Calculated volume per atom and maximum atomic spin moment for crystals that contain barium

I ran PBE calculations in SIESTA on 16 crystals that contain barium to get their volume per atom and maximum atomic spin moment. The table gives the results.

| crystal | volume per atom (Å³) | max. spin moment of an atom (μB) |
|---|---|---|
| BaMnSb2 (I4/mmm) | 31.2 | 4.1 |
| BaSrRu2O6 (Fm-3m) | 12.9 | 1.2 |
| Ba2RuSnO6 (Fm-3m) | 14.3 | 1.6 |
| BaNbCrPbO6 (F-43m) | 13.1 | 2.6 |
| Ba2ZrRuO6 (Fm-3m) | 14.1 | 1.4 |
| BaRu2PbO6 (P4_2/mcm) | 13.0 | 1.1 |
| Ba2FeSnO6 (Fm-3m) | 13.8 | 3.2 |
| Ba2TiRuO6 (P4/mmm) | 13.1 | 0.5 |
| Ba3NiP2O (P4/mmm) | 29.4 | 0.7 |
| Ba2MnFeO6 (P4/mmm) | 12.5 | 3.1 |
| Ba2TiTaO6 (P4/mmm) | 13.6 | 0.2 |
| Ba2FeSnO6 (Pmmm) | 13.9 | 3.4 |
| Ba4TiRuSn2O12 (I4/mmm) | 14.1 | 1.4 |
| Ba2CuS3 (P-6) | 34.7 | 0.3 |
| BaVSO2 (Pmm2) | 17.8 | 0.9 |
| BaRu2PbO6 (P4/nbm) | 13.0 | 1.1 |

As far as I can tell, the volume per atom and the maximum atomic spin moment vary independently in this table. I note that Ba2FeSnO6 (Fm-3m) and Ba2TiTaO6 share nearly the same volume per atom (13.8 Å³, 13.6 Å³) but differ clearly in maximum atomic spin moment (3.2 μB, 0.2 μB).